# Density, maximum atomic spin moment and volume per atom of crystals that contain manganese

For 12 crystals that contain manganese, density, maximum atomic spin moment and volume per atom were calculated with PBEsol using GPAW 26.7.0. The results are listed below.

| crystal | density (g/cm³) | max. spin moment of an atom (μB) | volume per atom (Å³) |
|---|---|---|---|
| MnSe (zinc blende) | 4.515 | 4.192 | 24.6 |
| MnAl2Te4 (Fmm2) | 4.875 | 3.991 | 30.1 |
| Mn2HgS3 (P3m1) | 4.978 | 4.190 | 22.6 |
| MnFe2O4 (spinel) | 5.259 | 3.671 | 10.4 |
| MnZnO2 (P-6m2) | 5.276 | 4.268 | 12.0 |
| MnCdPI (Cm) | 5.696 | 3.157 | 23.7 |
| Sr2MnTeO6 (C2/m) | 5.867 | 4.223 | 12.8 |
| ScMn2BiO6 (R3) | 6.671 | 3.878 | 11.4 |
| MnZnTe2 (R-3m) | 7.103 | 3.455 | 21.9 |
| MnGaFe (P6_3/mmc) | 8.153 | 2.282 | 12.3 |
| Mn2FeCo5 (I4/mmm) | 8.578 | 2.778 | 11.1 |
| MnFeCoGe (F-43m) | 8.946 | 2.580 | 11.2 |

Maximum atomic spin moment and density tend to move in opposite directions: where maximum atomic spin moment is larger, density is usually lower. The tendency does not hold for MnZnO2 and MnAl2Te4. With maximum atomic spin moment values of 4.268 μB and 3.991 μB, the density of MnZnO2 is higher: 5.276 g/cm³ against 4.875 g/cm³. Maximum atomic spin moment is largest for MnZnO2 (4.268 μB) and smallest for MnGaFe (2.282 μB). These calculations do not show whether all of these crystals can be made. Some exist only on paper.